**Density, volume per atom and formation energy of crystals of two elements**

For 8 crystals of two elements, the density, volume per atom and formation energy were calculated with r2SCAN+rVV10 in the unnamed code, and the table gathers the results. Unlike the other columns, the mean atomic mass comes straight from the formula rather than from the calculations.

```
crystal    structure  mean atomic mass (u)  density (g/cm³)  volume per atom (Å³)  formation energy (eV/atom)
V2O5          P2_1/m                    26             3.88                  11.1                       −2.49
CaO        CsCl type                    28             3.85                  12.1                       −2.82
Rh2Ge           Pnma                    93            11.20                  13.8                       −0.48
CdS        rock salt                    72             5.99                  20.0                       −0.75
SrO      zinc blende                    52             3.99                  21.5                       −2.80
PbSe            Cmcm                   143             8.36                  28.4                       −0.63
CsH        rock salt                    67             3.58                  31.1                       −0.29
BeI2            Ibam                    88             4.28                  34.0                       −0.64
```

Where the mean atomic mass is higher, the formation energy is usually higher too. PbSe and CsH do not fit the pattern. The mean atomic mass of PbSe, 143 u, is higher than that of CsH, 67 u, but its formation energy is lower: −0.63 eV/atom versus −0.29 eV/atom. Among the 3 crystals that contain oxygen, the mean formation energy is −2.70 eV/atom, compared with −0.56 eV/atom among the others. No other crystal in the table reaches the formation energy of CsH, −0.29 eV/atom, and none falls below that of CaO, −2.82 eV/atom.